Below are 9 sheets that contain sulfur. Their band gap, effective electron mass and effective hole mass were calculated with LDA. The program was SIESTA. The atomic positions and cells had already been relaxed with PBE+D3(BJ).

```
crystal             form  band gap (eV)  electron mass (mₑ)  hole mass (mₑ)
Ga5InSe4S2      2 layers          1.423                0.15             3.5
In4Se3S     single layer          1.651                0.19             3.3
GaInS2          2 layers          1.398                0.19             3.3
In4TeSeS2   single layer          1.326                0.20             0.3
Hf2TiSnS8       2 layers          0.374                0.32             0.3
Hf2SeS3     single layer          0.718                0.36             0.2
BiSbS3          2 layers          0.661                0.41             4.0
HfS2            3 layers          0.924                0.42             0.2
ZrSnSe3S        2 layers          0.540                0.61             0.3
```

No crystal in the table has a band gap above that of In4Se3S, which is 1.651 eV. No crystal has one below that of Hf2TiSnS8, which is 0.374 eV. Crystals with a larger band gap mostly have a smaller effective electron mass. The tendency does not hold for HfS2 and Hf2TiSnS8. The band gap of HfS2 is 0.924 eV, that of Hf2TiSnS8 is 0.374 eV. The effective electron mass of HfS2 is 0.42 mₑ, that of Hf2TiSnS8 is 0.32 mₑ, so it is larger for HfS2.